## Computed defect formation energy and gap between filled and empty levels for a set of oxygen interstitials

For 12 oxygen interstitials, the defect formation energy and gap between filled and empty levels were calculated with PBEsol using GPAW 26.7.0, and the results are collected in the table below.

```
crystal	crystal structure	defect	defect formation energy (eV)	gap between filled and empty levels (eV)
SiGe7	Cmm2	O interstitial, cell of 33 atoms	-2.1	0.1
AlAs	wurtzite	O interstitial, cell of 37 atoms	-1.6	1.4
Ge7Sn	P3m1	O interstitial, cell of 33 atoms	-1.5	0.0
S	P3_121	O interstitial, cell of 25 atoms	-1.1	1.9
Pb3SeS2	P-3m1	O interstitial, cell of 37 atoms	-0.4	0.1
Zn2TeSe	Cm	O interstitial, −1.5% biaxial strain in the (11-20) plane, cell of 33 atoms	-0.2	0.6
ZnS	wurtzite	O interstitial, cell of 37 atoms	0.2	2.1
SrTiO3	P4mm	O interstitial, cell of 31 atoms	1.3	1.9
Si3N4	P6_3/m	O interstitial, cell of 29 atoms	1.5	3.7
MgZn4O5	I-4	O interstitial, cell of 31 atoms	1.6	1.3
Al2O3	R-3	O interstitial, cell of 41 atoms	3.1	5.0
SiO2	Pnnm	O interstitial, +0.8% biaxial strain in the (100) plane, cell of 25 atoms	5.2	5.2
```

Crystals with a higher defect formation energy generally have a larger gap between filled and empty levels as well, although the trend is not without exceptions. Compare the O interstitial in Pb3SeS2 with the O interstitial in AlAs: the former has the higher defect formation energy, at -0.4 eV against -1.6 eV, but its gap between filled and empty levels of 0.1 eV is smaller than the 1.4 eV of the O interstitial in AlAs. The comparison of the O interstitial in MgZn4O5 with the O interstitial in ZnS also runs counter to the trend. With 1.6 eV, the O interstitial in MgZn4O5 has the higher defect formation energy (the value for the O interstitial in ZnS is 0.2 eV), but its gap between filled and empty levels of 1.3 eV is smaller than the 2.1 eV obtained for the O interstitial in ZnS. Of the crystals listed, the O interstitial in SiO2 has the largest gap between filled and empty levels (5.2 eV) and the O interstitial in Ge7Sn the smallest (0.0 eV).

Defect energies are given for neutral defects, with atoms exchanged with the pure elements.